The table below lists the shortest interatomic distance and band gap of 9 crystals that contain sulfur, calculated with PBE+D3(BJ) in the unnamed plane-wave code.

| crystal | structure | shortest distance (Å) | band gap (eV) |
|---|---|---|---|
| GeS2 | 2H-MoS2 type | 2.502 | 0.00 |
| Tl2S | P-3m1 | 3.024 | 0.36 |
| TaS2 | CdI2 type | 2.466 | 0.00 |
| TiS2 | CdI2 type | 2.409 | 0.00 |
| HfS3 | P2_1/m | 2.096 | 1.03 |
| TiS3 | P2_1/m | 2.053 | 0.23 |
| GeS | GeS type | 2.462 | 1.24 |
| SnS | Cmcm | 2.599 | 0.18 |
| SiS2 | 2H-MoS2 type | 2.357 | 0.00 |

Similar shortest interatomic distance does not guarantee similar band gap: TaS2 (2.466 Å, 0.00 eV) and GeS (2.462 Å, 1.24 eV) are a case in point. Sorting by shortest interatomic distance does not bring the band gaps into any recognisable pattern.